Listed here are 6 point defects in crystals that contain silicon together with their substitution energy and maximum gap near the Fermi level. The values come from r2SCAN calculations run in VASP 6.6.1.

```
crystal     crystal structure                      defect  substitution energy (eV)  max. gap near the Fermi level (eV)
MnSiN2                 Pna2_1  In-doped, cell of 32 atoms                     4.681                               2.163
SiGeO4                   Cmmm  Ga-doped, cell of 48 atoms                     4.356                               3.900
Si3Ge2                     Cm  Sb-doped, cell of 30 atoms                     1.144                               0.664
Cd2Si2As3P                 C2  Se-doped, cell of 32 atoms                     0.763                               1.046
Si5Ge2                   Imm2  As-doped, cell of 28 atoms                     0.514                               0.318
GaCuSiO4                   Cc  Pb-doped, cell of 42 atoms                     0.370                               0.776
```

- In most cases, a crystal whose substitution energy is higher also has a larger maximum gap near the Fermi level.
- One exception is In-doped MnSiN2. Its substitution energy of 4.681 eV is higher than the 4.356 eV of Ga-doped SiGeO4, but its maximum gap near the Fermi level, 2.163 eV, is smaller than that of Ga-doped SiGeO4, 3.900 eV.
- Among these crystals, Ga-doped SiGeO4 has the largest maximum gap near the Fermi level (3.900 eV) and As-doped Si5Ge2 the smallest (0.318 eV).

The energies refer to neutral defects, formed by exchanging atoms with the pure elements.